# Survey of minimum direct gap and mean nearest-neighbour distance in sheets that contain selenium

For this screening we calculated the minimum direct gap and mean nearest-neighbour distance of 14 sheets that contain selenium using rVV10 as implemented in VASP, and the results are collected in the table.

```
crystal              form  minimum direct gap (eV)  mean nearest-neighbour distance (Å)
SnSb2Te2Se2  single layer                      0.4                               2.9821
SnAs2Te2Se2  single layer                      0.5                               2.8502
GeBi2Te2Se2  single layer                      0.6                               2.9303
GeSb2Te3Se   single layer                      0.7                               2.9711
SnBiSbSe4    single layer                      0.9                               2.9432
Sn2SeS3      single layer                      1.0                               2.6446
GeSnSe2      single layer                      1.2                               2.6642
MoTeSe       single layer                      1.2                               2.6452
Sn4SeS7      single layer                      1.2                               2.6323
WTeSe        single layer                      1.3                               2.6506
GaInSe2          2 layers                      1.3                               2.5712
ScSbSe3      single layer                      1.4                               2.7639
MoSeS            3 layers                      1.5                               2.4852
HfSe2        single layer                      1.5                               2.7073
```

Among these crystals, SnSb2Te2Se2 has the largest mean nearest-neighbour distance, at 2.9821 Å, while MoSeS has the smallest mean nearest-neighbour distance, at 2.4852 Å. The minimum direct gap and the mean nearest-neighbour distance pull in opposite directions. A larger minimum direct gap usually means a smaller mean nearest-neighbour distance. An exception to this trend shows up with ScSbSe3 and Sn2SeS3. Although ScSbSe3 has the larger minimum direct gap of the two (1.4 eV against 1.0 eV), its mean nearest-neighbour distance is larger, at 2.7639 Å against 2.6446 Å.